### Crystals of space group P-6m2 and their elastic constant C11, shear modulus, density and Poisson's ratio

We calculated the elastic constant C11, shear modulus, density and Poisson's ratio of 8 crystals of space group P-6m2. The method was r2SCAN+rVV10. The calculations ran in VASP.

```
crystal,C11 (GPa),shear modulus (GPa),density (g/cm³),Poisson's ratio
Ag3Pd,197.8,40.78,10.9,0.357
GaN,435.8,49.27,5.3,0.290
WMoO4,538.7,66.28,8.4,0.263
GaP,223.0,26.84,3.6,0.246
GeSiC2,500.0,54.25,3.4,0.245
BN,933.6,101.80,2.3,0.221
W3MoS8,249.9,42.54,6.9,0.215
W3MoTe8,135.4,31.61,8.9,0.188
```

As a rule, a higher density goes with a lower elastic constant C11 in this table. The tendency does not hold for WMoO4 and GaP. The density of WMoO4 is 8.4 g/cm³, that of GaP is 3.6 g/cm³. The elastic constant C11 of WMoO4 is 538.7 GPa, that of GaP is 223.0 GPa, so it is higher for WMoO4. The highest density in the table belongs to Ag3Pd, at 10.9 g/cm³. The lowest belongs to BN, at 2.3 g/cm³. Split the table into two groups. The 3 crystals that contain molybdenum have a mean density of 8.1 g/cm³. The rest have a mean of 5.1 g/cm³.